Shear modulus and elastic constant C44 for a set of crystals that contain tantalum

This section reports the shear modulus and elastic constant C44 of 6 crystals that contain tantalum. The values were computed at the PET-OMat-S level using UPET.

| crystal | shear modulus (GPa) | C44 (GPa) |
|---|---|---|
| TaAl2Ni (I4/mmm) | 27 | 33 |
| TaWS8 (P422) | 38 | 38 |
| TaNiGe (P6_3mc) | 85 | 87 |
| TaSi2 (P6_422) | 129 | 120 |
| Ta4Nb2C3N3 (P-62m) | 185 | 155 |
| TaNb4N5 (P-6m2) | 215 | 198 |

The ranking by shear modulus reproduces the ranking by elastic constant C44 for every crystal in the table. The shear modulus ranges from 27 GPa for TaAl2Ni to 215 GPa for TaNb4N5.